# Data on work function and density of states near the Fermi level for films that contain silicon

Listed below are 11 films that contain silicon with their work function and density of states near the Fermi level, as obtained from PBEsol calculations in GPAW.

```
crystal        crystal structure                    film  work function (eV)  DOS within 0.2 eV of the Fermi level (states/eV per atom)
TiNiSiGe(100)             Pmn2_1                   7.6 Å                4.33                                                        0.5
TiWSi(001)                     –   7 Å, W at the surface                4.98                                                        0.7
MoSiGe(100)                 I4mm                   8.1 Å                4.80                                                        0.6
TiSiGe(001)                    –  9 Å, Ge at the surface                3.88                                                        0.8
NbSi2(0001)               P6_222                  10.9 Å                4.13                                                        0.8
TiWSi2(100)                 Imm2                   9.3 Å                3.98                                                        0.5
WSiC2(010)                Pmn2_1                   6.6 Å                4.41                                                        1.0
HfSi(10-10)            NiAs type                  15.9 Å                4.55                                                        0.3
AlPt3Si2(100)                  –  8 Å, Al at the surface                4.36                                                        0.5
Ca3Y2Si5(100)                  –  11 Å, Y at the surface                3.80                                                        0.7
Ti2SiGe(100)                C2/m                   6.5 Å                3.71                                                        0.7
```

In this set, the work function shows no clear dependence on the density of states near the Fermi level. Across the table, the work function ranges from 3.71 eV for Ti2SiGe(100) to 4.98 eV for TiWSi(001).